### Calculated shear modulus, Poisson's ratio and longitudinal speed of sound for crystals of space group Fm-3m

This table covers shear modulus, Poisson's ratio and longitudinal speed of sound for 6 crystals of space group Fm-3m. The numbers come from calculations. They were run in SIESTA with optB88-vdW.

| crystal | shear modulus (GPa) | Poisson's ratio | longitudinal speed of sound (km/s) |
|---|---|---|---|
| SrYPb6 | 13.5 | 0.355 | 2.50 |
| Cs2AgBiBr6 | 9.7 | 0.328 | 2.83 |
| Cs2InAgBr6 | 10.3 | 0.327 | 2.94 |
| Ba2ZrPbO6 | 79.4 | 0.251 | 5.81 |
| Ba2TiPbO6 | 83.5 | 0.237 | 5.85 |
| NbAlPb2O6 | 90.7 | 0.276 | 5.90 |

Among these crystals, NbAlPb2O6 has the highest shear modulus. Cs2AgBiBr6 has the lowest one. A higher longitudinal speed of sound mostly goes with a higher shear modulus. The link is not strict. Not every pair fits. Cs2AgBiBr6 has the higher longitudinal speed of sound, 2.83 km/s compared with 2.50 km/s for SrYPb6. Its shear modulus, 9.7 GPa, is lower than the 13.5 GPa of SrYPb6. Consider the crystals that contain oxygen. There are 3 of them. On average their shear modulus is 84.5 GPa, against 11.2 GPa for the others.